**Crystals that contain gallium: calculated volume per atom, elastic constant C12 and Debye temperature**

For 9 crystals that contain gallium, the volume per atom, elastic constant C12 and Debye temperature were calculated with CHGNet 0.3.0 in the chgnet package. The results are given in the following table. The mean atomic mass is not a calculated result. It follows directly from the chemical formula.

```
crystal,volume per atom (Å³),C12 (GPa),mean atomic mass (u),elastic Debye temperature (K)
Ga2O3 (R-3c),10.031,175,37,459
GaNi3 (Cu3Au type),11.411,164,61,295
MnGaCo2 (Heusler),11.701,169,61,338
Ga2BAs3 (P3m1),19.909,66,63,215
Ga2Au (antifluorite),19.957,69,112,80
Ga4As3N (P-43m),20.560,37,65,171
GaP (wurtzite),20.821,72,50,246
Ga4As3P (P-43m),22.887,48,67,160
GaSb (zinc blende),30.006,33,96,109
```

The highest Debye temperature in the table belongs to Ga2O3 (459 K). The lowest belongs to Ga2Au (80 K). A tendency is apparent: where the mean atomic mass is higher, the Debye temperature is usually lower. One exception is MnGaCo2, compared with GaP. Although the mean atomic mass of MnGaCo2 is higher (61 u against 50 u), its Debye temperature (338 K) is higher than that of GaP (246 K).